**Calculated linear thermal expansion coefficient at 300 K, formation energy, Young's modulus and elastic constant C12 of crystals of space group I4_1md**

Listed: 7 crystals of space group I4_1md, with their linear thermal expansion coefficient at 300 K, formation energy, Young's modulus and elastic constant C12 from PET-OMAD-S calculations in UPET.

```json
[
  {"crystal": "WAs", "linear thermal expansion at 300 K (×10⁻⁶/K)": 6, "formation energy (eV/atom)": 0.123, "Young's modulus (GPa)": 199.44, "C12 (GPa)": 204.2},
  {"crystal": "TaP", "linear thermal expansion at 300 K (×10⁻⁶/K)": 6, "formation energy (eV/atom)": -1.030, "Young's modulus (GPa)": 276.29, "C12 (GPa)": 168.8},
  {"crystal": "LaAlGe", "linear thermal expansion at 300 K (×10⁻⁶/K)": 17, "formation energy (eV/atom)": -0.655, "Young's modulus (GPa)": 103.61, "C12 (GPa)": 50.2},
  {"crystal": "NbAs", "linear thermal expansion at 300 K (×10⁻⁶/K)": 8, "formation energy (eV/atom)": -0.744, "Young's modulus (GPa)": 193.68, "C12 (GPa)": 147.6},
  {"crystal": "TaAs", "linear thermal expansion at 300 K (×10⁻⁶/K)": 7, "formation energy (eV/atom)": -0.599, "Young's modulus (GPa)": 231.85, "C12 (GPa)": 157.2},
  {"crystal": "LaAlSi", "linear thermal expansion at 300 K (×10⁻⁶/K)": 12, "formation energy (eV/atom)": -0.574, "Young's modulus (GPa)": 111.84, "C12 (GPa)": 54.3},
  {"crystal": "MoAs", "linear thermal expansion at 300 K (×10⁻⁶/K)": 7, "formation energy (eV/atom)": -0.252, "Young's modulus (GPa)": 184.00, "C12 (GPa)": 177.5}
]
```

In most cases, the crystal with the larger linear thermal expansion coefficient at 300 K has the lower Young's modulus. This does not hold for NbAs and MoAs. The linear thermal expansion coefficient at 300 K of NbAs, 8 ×10⁻⁶/K, exceeds the 7 ×10⁻⁶/K of MoAs, but the Young's modulus of NbAs is higher: 193.68 GPa against 184.00 GPa. Range of the Young's modulus: from 103.61 GPa for LaAlGe to 276.29 GPa for TaP.